Calculations with PBEsol in VASP 6.6.1 provided the band gap, density and volume per atom of 14 crystals of space group C2/c, which are listed in the table below. The mean atomic mass follows from the chemical formula, so it does not depend on the calculations.

```
crystal    band gap (eV)  mean atomic mass (u)  density (g/cm³)  volume per atom (Å³)
Pd3Ir               0.00                   128            14.80                14.348
ZrHf3N4             0.00                    85            12.39                11.441
NiPd3               0.00                    94            11.48                13.667
HfTi2CN2            0.00                    52             8.45                10.292
TaP4                0.00                    61             5.98                16.921
Pb2TeS5             0.43                    88             5.89                24.753
Nb2O5               2.58                    38             5.26                11.977
FeP4                0.80                    36             4.21                14.188
LiSbS2              0.00                    48             4.07                19.687
MgTi2ZnO6           3.45                    28             3.82                12.222
NbPO5               2.96                    29             3.74                12.931
SrC2                2.00                    37             3.30                18.731
AlCuSi2O6           2.62                    24             2.93                13.765
SrC2S2N2            3.69                    29             2.60                18.569
```

For most pairs of crystals, the one with the larger band gap has the lower mean atomic mass. The comparison of Pb2TeS5 with LiSbS2 departs from the trend: the band gap is 0.43 eV for Pb2TeS5 and 0.00 eV for LiSbS2, but the mean atomic mass is 88 u and 48 u, so Pb2TeS5 has the higher value. Averaged over the 4 crystals that contain oxygen, the band gap is 2.90 eV. For the remaining crystals the mean is 0.69 eV.

Calculations of this kind do not show whether all of these crystals can be made, and some of them exist only on paper.